# Titanium-doped crystals: change in volume per atom, substitution energy and distance to the site's neighbours

The following table gathers the change in volume per atom, substitution energy and distance to the site's neighbours of 11 titanium-doped crystals. All values come from calculations with rev-vdW-DF2, carried out in VASP 6.6.1.

| crystal | crystal structure | defect | change in volume (%) | substitution energy (eV) | mean distance to neighbours (Å) |
|---|---|---|---|---|---|
| GeBi2Sb2Te7 | P3m1 | Ti-doped, cell of 36 atoms | -0.79 | -0.769 | 2.8707 |
| PtSe2 | CdI2 type | Ti-doped, cell of 27 atoms | 1.82 | -1.557 | 2.5709 |
| SnSe2 | CdI2 type | Ti-doped, cell of 27 atoms | -1.63 | -1.747 | 2.6120 |
| VSbSe4 | P-6m2 | Ti-doped, +2% biaxial strain in the (0001) plane, cell of 24 atoms | -0.47 | -1.169 | 2.5984 |
| Sc2Ge2S5 | P-3m1 | Ti-doped, cell of 36 atoms | -1.13 | 1.851 | 2.5368 |
| GeSb4Te7 | P-3m1 | Ti-doped, cell of 36 atoms | -0.97 | -0.929 | 2.8601 |
| YNbSe4 | P2/m | Ti-doped, cell of 24 atoms | -0.30 | -0.678 | 2.5947 |
| ZrHfTe2Se2 | P-3m1 | Ti-doped, cell of 24 atoms | -1.26 | 0.318 | 2.7995 |
| Zr2HfS6 | P-3m1 | Ti-doped, cell of 36 atoms | -1.18 | 1.017 | 2.4708 |
| ZrSe2 | CdI2 type | Ti-doped, cell of 27 atoms | -1.47 | 0.835 | 2.5967 |
| GeSb2S4 | R3m | Ti-doped, cell of 28 atoms | -1.73 | -2.485 | 2.5020 |

Within this set of crystals, the distance to the site's neighbours and the substitution energy vary without any clear connection between them.

The energies listed are those of neutral defects, where atoms are exchanged with the pure elements.